Mean nearest-neighbour distance and density for crystals of space group Pmm2

The table lists the mean nearest-neighbour distance and density of 8 crystals of space group Pmm2, calculated with PBE in CP2K 2026.2. The mean atomic mass is not a calculated result. It follows from the formula.

```
crystal    mean nearest-neighbour distance (Å)  density (g/cm³)  mean atomic mass (u)
PtIr5W6                                 2.7271           20.699                 188.3
ScHf2Nb                                 3.0614            9.456                 123.7
PdIrSi2                                 2.4621           10.450                  88.7
AlBiAsP                                 2.5333            5.017                  85.5
ZrMoSnC                                 2.2705            6.680                  79.5
ZrTiPb2O6                               2.0526            7.478                  64.9
Mg3SbAs                                 2.7657            3.235                  53.9
Al8AsP7                                 2.3897            2.482                  31.7
```

- PtIr5W6 has the highest density, at 20.699 g/cm³. Al8AsP7 has the lowest, at 2.482 g/cm³.
- Sorting by density roughly sorts by mean atomic mass too: a higher density mostly goes with a higher mean atomic mass.
- Compare ZrTiPb2O6 and AlBiAsP: the density of ZrTiPb2O6 is higher (7.478 g/cm³ against 5.017 g/cm³), while its mean atomic mass of 64.9 u is lower than the 85.5 u of AlBiAsP.
- AlBiAsP has the heavier atoms but still the lower density. The reason is its volume per atom of 28.3 Å³, against 14.4 Å³ for ZrTiPb2O6. Density is mass over volume, and here the volume difference dominates.

Densities from PBE are usually slightly too low, because the calculated volumes are slightly larger than measured. Calculations of this kind do not show whether all of these crystals can be made. Some exist only on paper.